Mean nearest-neighbour distance and Debye temperature for a set of crystals that contain vanadium

We report the mean nearest-neighbour distance and Debye temperature of 8 crystals that contain vanadium, calculated at the PBEsol level with Quantum ESPRESSO.

\begin{tabular}{lrrr}
\hline
crystal & structure & mean nearest-neighbour distance (Å) & elastic Debye temperature (K) \\
\hline
VPt & Pmma & 2.65 & 413 \\
V2W & cubic Laves & 2.59 & 413 \\
VSiGe & I4mm & 2.58 & 623 \\
TiVAs & P4/nmm & 2.54 & 463 \\
V3Rh & Pm-3n & 2.43 & 530 \\
HfVB2 & P4/mmm & 2.26 & 529 \\
VN & rock salt & 2.04 & 851 \\
Nb2VB6 & R-3m & 1.96 & 944 \\
\hline
\end{tabular}

Crystals with a higher Debye temperature tend to have a smaller mean nearest-neighbour distance. For VSiGe and HfVB2 the pattern is reversed: VSiGe leads in Debye temperature (623 K against 529 K), yet its mean nearest-neighbour distance is larger (2.58 Å against 2.26 Å). The mean nearest-neighbour distance is largest for VPt (2.65 Å) and smallest for Nb2VB6 (1.96 Å).